Here is a table of 18 point defects in crystals that contain silver with their change in volume per atom and distance to the site's neighbours, all calculated with MACE-MPA-0 in MACE.

| crystal | crystal structure | defect | change in volume (%) | mean distance to neighbours (Å) |
|---|---|---|---|---|
| CuAg2Sn | Pmm2 | 12.5% As | -0.852 | 2.895 |
| Li3Ag5 | P3m1 | 5% Zn | -0.615 | 2.899 |
| Ag3Au | Cu3Au type | Ga-doped, cell of 32 atoms | -0.174 | 2.926 |
| AlAgTe2 | I-42d | Sn-doped, cell of 32 atoms | 0.126 | 2.729 |
| Al3Ag | P4/mmm | Ga-doped, −1% biaxial strain in the (001) plane, cell of 32 atoms | 0.194 | 2.876 |
| Cu3Ag3Sn2 | Pmm2 | 16.7% Au | 0.252 | 2.927 |
| BaAg2S2 | C2/m | 12.5% As, −3% biaxial strain in the (10-10) plane | 0.643 | 2.610 |
| Cu2Ag | P-3m1 | In-doped, cell of 27 atoms | 0.824 | 2.784 |
| Ag2S | Cmcm | Sb-doped, cell of 24 atoms | 1.152 | 2.805 |
| Li4AgCl5 | I4/mmm | 10% Se | 1.496 | 2.704 |
| AlAg4 | R-3m | 6.25% In | 1.583 | 2.958 |
| Cu3Ag | C2/m | 8.33% Pd | 1.678 | 2.704 |
| NiAgO2 | R-3m | 25% Ge | 2.460 | 1.940 |
| Al4Co2NiAg | Pmmm | 12.5% Au | 2.597 | 2.565 |
| CsAgF3 | I4/mcm | 4.17% Cl | 2.887 | 2.395 |
| AlCuAg | Imm2 | 20% Cd | 3.062 | 2.919 |
| LiAl2AgPd4 | R-3m | 25% Cd | 3.384 | 2.940 |
| SrAg4Sb2 | R-3m | 25% Cd | 3.741 | 3.241 |

I could not see any consistent connection between the changes in volume per atom and the distances to the site's neighbours in this set. Of all the entries, SrAg4Sb2 with 25% Cd comes out with the largest distance to the site's neighbours (3.241 Å) and NiAgO2 with 25% Ge with the smallest (1.940 Å).